### Calculated substitution energy and density of states near the Fermi level for a set of nickel-doped crystals

The table below gives the substitution energy and density of states near the Fermi level of 13 nickel-doped crystals, all calculated with PBE in VASP 6.6.1.

```
crystal   crystal structure                      defect  substitution energy (eV)  DOS within 0.4 eV of the Fermi level (states/eV per atom)
Ru                      fcc  Ni-doped, cell of 27 atoms                       0.1                                                       1.08
V3Co                  Pm-3n  Ni-doped, cell of 32 atoms                       0.2                                                       1.06
LuFe2           cubic Laves  Ni-doped, cell of 24 atoms                      -0.5                                                       0.92
LuRu2Si2             I4/mmm  Ni-doped, cell of 25 atoms                       2.4                                                       0.62
PdPb2                I4/mcm  Ni-doped, cell of 24 atoms                       0.9                                                       0.51
PdPtSi         half-Heusler  Ni-doped, cell of 24 atoms                       0.3                                                       0.42
Al2Ir                P4/mmm  Ni-doped, cell of 24 atoms                       0.8                                                       0.35
Li3Au                 Fm-3m  Ni-doped, cell of 32 atoms                       2.0                                                       0.35
TiTaSi4                C2/m  Ni-doped, cell of 36 atoms                      -1.5                                                       0.33
WSi2                 I4/mmm  Ni-doped, cell of 27 atoms                       1.2                                                       0.33
Al4Cu                I4/mmm  Ni-doped, cell of 25 atoms                      -0.9                                                       0.33
Cu                      fcc  Ni-doped, cell of 27 atoms                      -0.1                                                       0.31
Al3Pd2                P-3m1  Ni-doped, cell of 30 atoms                       0.5                                                       0.25
```

The density of states near the Fermi level ranges from 0.25 states/eV per atom for Ni-doped Al3Pd2 to 1.08 states/eV per atom for Ni-doped Ru. For this set, the substitution energy and the density of states near the Fermi level appear unrelated.

Each defect is neutral, and its energy is taken relative to the pure elements with which atoms are exchanged.